The table below lists the work function and density of states near the Fermi level of 9 films that contain titanium, calculated at the LDA level with CP2K. Prior to these calculations, all structures were relaxed with PBEsol.

```
crystal         crystal structure    film  work function (eV)  DOS within 0.2 eV of the Fermi level (states/eV per atom)
LaTiGe2(001)                 Cmcm   6.2 Å                3.57                                                        1.2
Ti2AlMo(110)              Heusler   8.9 Å                4.65                                                        1.0
TiCoSi(100)                  Pnma   6.1 Å                4.78                                                        0.9
TiVN2(110)                 P4/mmm   4.1 Å                3.58                                                        0.9
TiAl(001)                    C2/m  17.3 Å                3.90                                                        0.8
Ti2Mo2CN3(100)               Imm2   4.3 Å                4.28                                                        0.7
TiNiSi4(11-20)               R-3m   7.3 Å                4.70                                                        0.5
TiSiGe(100)                  C2/m  20.6 Å                4.34                                                        0.3
ZrTiC2(010)                  Pmmn   9.6 Å                4.13                                                        0.2
```

The data do not reveal a clear dependence of the work function on the density of states near the Fermi level. Of all entries, TiCoSi(100) shows the largest work function, 4.78 eV, and LaTiGe2(001) the smallest, 3.57 eV. The 3 crystals that contain silicon have a mean work function of 4.61 eV, while the remaining ones average 4.02 eV.